# Calculated change in volume per atom, distance to the site's neighbours and substitution energy, titanium-doped crystals

For 9 titanium-doped crystals I ran PET-OMAD-S calculations in UPET. The table gives the resulting change in volume per atom, distance to the site's neighbours and substitution energy.

```
crystal    crystal structure                      defect  change in volume (%)  mean distance to neighbours (Å)  substitution energy (eV)
ScAu2                 I4/mmm  Ti-doped, cell of 27 atoms                 -0.95                           2.8344                       1.1
ZrTe                 WC type  Ti-doped, cell of 36 atoms                 -0.61                           2.8382                       0.6
ZrN                NiAs type  Ti-doped, cell of 36 atoms                 -1.08                           2.2169                       0.5
ZrHfN2                P4/mmm  Ti-doped, cell of 32 atoms                 -0.84                           2.2454                       0.3
InSb                    Cmcm  Ti-doped, cell of 24 atoms                 -2.28                           3.0762                       0.2
HfTa2NbN4              P-6m2  Ti-doped, cell of 32 atoms                 -1.10                           2.2011                      -0.2
Nb6AsP5                   C2  Ti-doped, cell of 60 atoms                 -0.13                           2.5040                      -0.3
TaNbVC3                 P3m1  Ti-doped, cell of 24 atoms                 -0.87                           2.1761                      -0.9
MoN                 P6_3/mmc  Ti-doped, cell of 32 atoms                 -0.35                           2.1144                      -3.1
```

Ti-doped ScAu2 has the highest substitution energy in the table, 1.1 eV. Ti-doped MoN has the lowest, -3.1 eV. The distance to the site's neighbours and the substitution energy tend to rise together in this table. Ti-doped InSb and Ti-doped ScAu2 go against this. Ti-doped InSb has the larger distance to the site's neighbours (3.0762 Å against 2.8344 Å), yet its substitution energy is lower: 0.2 eV against 1.1 eV. Neutral defects only. Each energy is for atoms exchanged with the pure elements.